We calculated the estimated Vickers hardness, bulk modulus and Poisson's ratio of 6 crystals of two elements with MEAM, using LAMMPS, and collected the results in the table below.

```
crystal,estimated Vickers hardness (GPa),bulk modulus (GPa),Poisson's ratio
AlN (wurtzite),10.60,236.2,0.36
SiC (wurtzite),21.96,229.3,0.24
Si7C (P-43m),9.95,108.5,0.25
AlN (zinc blende),10.11,238.5,0.37
Si5C3 (P-43m),12.91,149.9,0.26
SiC (zinc blende),19.81,230.2,0.26
```

The data showed a general tendency for the Poisson's ratio to be higher where the bulk modulus was higher. The tendency did not hold for SiC (wurtzite) compared with Si7C: with a higher bulk modulus (229.3 GPa against 108.5 GPa), SiC (wurtzite) had a lower Poisson's ratio, 0.24 against 0.25. The calculations placed AlN (zinc blende) at the top of the range in bulk modulus, with 238.5 GPa, and Si7C at the bottom, with 108.5 GPa.